# Density of states near the Fermi level and density of crystals of two elements

Calculated density of states near the Fermi level and density for 13 crystals of two elements. Method: WC. Code: GPAW 26.7.0.

| crystal | DOS within 0.2 eV of the Fermi level (states/eV per atom) | density (g/cm³) |
|---|---|---|
| RuW (P4/mmm) | 0.97 | 16.2 |
| GaAu3 (Cu3Au type) | 0.38 | 16.1 |
| WC (WC type) | 0.15 | 15.7 |
| CaIr2 (cubic Laves) | 0.96 | 13.4 |
| AuSn (NiAs type) | 0.33 | 11.5 |
| TaP (WC type) | 0.15 | 11.3 |
| HgTe (rock salt) | 0.56 | 10.0 |
| ZnAg (CsCl type) | 0.24 | 9.5 |
| ZrN (rock salt) | 0.32 | 7.4 |
| In2O (Pn-3m) | 0.51 | 6.5 |
| BeTe (NiAs type) | 0.17 | 6.0 |
| FeB2 (P6/mmm) | 0.77 | 6.0 |
| LiMg (P4/mmm) | 0.41 | 1.3 |

Density runs from 1.3 g/cm³ for LiMg up to 16.2 g/cm³ for RuW. In this table, density does not track density of states near the Fermi level in any visible way.